Point defects in crystals that contain oxygen: change in volume per atom and density of states near the Fermi level

For 8 point defects in crystals that contain oxygen, the table gives the change in volume per atom and density of states near the Fermi level, as calculated with HSE06 in the unnamed plane-wave code.

| crystal | crystal structure | defect | change in volume (%) | DOS within 0.4 eV of the Fermi level (states/eV per atom) |
|---|---|---|---|---|
| Ti5Ge3O | P6_3/mcm | Mn-doped, cell of 36 atoms | −1.3 | 0.403 |
| NbO | Pm-3m | 8.33% W | −0.7 | 0.304 |
| IrO2 | P4_2/mnm | Ru-doped, cell of 24 atoms | −0.3 | 0.356 |
| Ti2O | CdI2 type | 5.56% N | 0.0 | 0.249 |
| Ti2O3 | R-3c | 4.17% F | 0.5 | 0.246 |
| RuO2 | P4_2/mnm | Ag-doped, cell of 24 atoms | 2.4 | 0.310 |
| La2BiO2 | I4/mmm | Mo-doped, cell of 25 atoms | 3.3 | 0.039 |
| CdO | rock salt | 6.25% As | 4.6 | 0.216 |

The change in volume per atom tends to be smaller where the density of states near the Fermi level is higher. Counterexample: Ag-doped RuO2 and Ti2O with 5.56% N. Density of states near the Fermi level: 0.310 states/eV per atom and 0.249 states/eV per atom. Change in volume per atom: 2.4 % and 0.0 %. So Ag-doped RuO2 has the higher density of states near the Fermi level and yet the larger change in volume per atom. NbO with 8.33% W and Ag-doped RuO2 have nearly the same density of states near the Fermi level (0.304 states/eV per atom and 0.310 states/eV per atom) but clearly different changes in volume per atom: −0.7 % and 2.4 %.